Table of distance to the site's neighbours and maximum gap near the Fermi level for point defects in crystals that contain oxygen

This table contains distance to the site's neighbours and maximum gap near the Fermi level of 11 point defects in crystals that contain oxygen, computed at the r2SCAN0 level with the unnamed code.

```
crystal     crystal structure                      defect  mean distance to neighbours (Å)  max. gap near the Fermi level (eV)
ZrSiO4               I4_1/amd   H-doped, cell of 36 atoms                             1.46                                5.05
Bi2SiO5                Cmc2_1  Ge-doped, cell of 32 atoms                             1.73                                5.13
AlAgO2                 Pna2_1  Ga-doped, cell of 32 atoms                             1.82                                3.40
YGaO3                    Pnma  Al-doped, cell of 40 atoms                             1.92                                7.57
InGaZnO4                  R3m  Li-doped, cell of 49 atoms                             2.00                                2.48
Ba3V2O8                  R-3m                     3.12% P                             2.21                                2.71
NbGaO4                   C2/m   S-doped, cell of 36 atoms                             2.24                                4.85
Ca2PtO4                  Pbam   S-doped, cell of 28 atoms                             2.25                                3.42
Ag3SO4F                 P-43m  Na-doped, cell of 36 atoms                             2.39                                3.77
Sc2O3                    C2/m  Se-doped, cell of 45 atoms                             2.50                                4.96
Ba3SrTa2O9             P6_3/m   S-doped, cell of 30 atoms                             2.66                                5.24
```

Of the listed crystals, S-doped Ba3SrTa2O9 has the largest distance to the site's neighbours, at 2.66 Å, and H-doped ZrSiO4 the smallest, at 1.46 Å. The distance to the site's neighbours and the maximum gap near the Fermi level do not appear to be related in any clear way here. Although the distance to the site's neighbours is almost equal for Ba3V2O8 with 3.12% P (2.21 Å) and S-doped NbGaO4 (2.24 Å), the maximum gap near the Fermi level differs clearly, at 2.71 eV against 4.85 eV.